The table below lists the effective electron mass, effective hole mass and band gap of 6 crystals that contain silver, as calculated with PBEsol in SIESTA 5.4.2. The calculations use structures that had previously been relaxed with PBE. The mean atomic mass is not a result of the calculations. It follows directly from the chemical formula.

```
crystal,structure,electron mass (mₑ),hole mass (mₑ),band gap (eV),mean atomic mass (u)
TaNbAg2O6,C2,0.72,1.4,1.49,58.56
LiTa2AgO6,Cmmm,0.40,0.8,1.51,57.27
NaTa2Ag3Sb2O12,R3,0.48,2.4,1.60,57.20
Na3Ta2AgSb2O12,R3,0.47,2.2,1.84,48.71
AgBS2,I-42d,0.37,0.8,1.97,45.70
Li3AgBrCl3,I4mm,0.38,1.3,2.39,39.37
```

The largest effective electron mass in the table belongs to TaNbAg2O6, at 0.72 mₑ, and the smallest to AgBS2, at 0.37 mₑ. There is a tendency for effective electron mass and band gap to run in opposite directions: a larger effective electron mass generally comes with a smaller band gap. Not every pair fits, however. For NaTa2Ag3Sb2O12 and LiTa2AgO6 the effective electron mass is 0.48 mₑ and 0.40 mₑ, and the band gap is 1.60 eV and 1.51 eV, so the larger effective electron mass here goes with the larger band gap.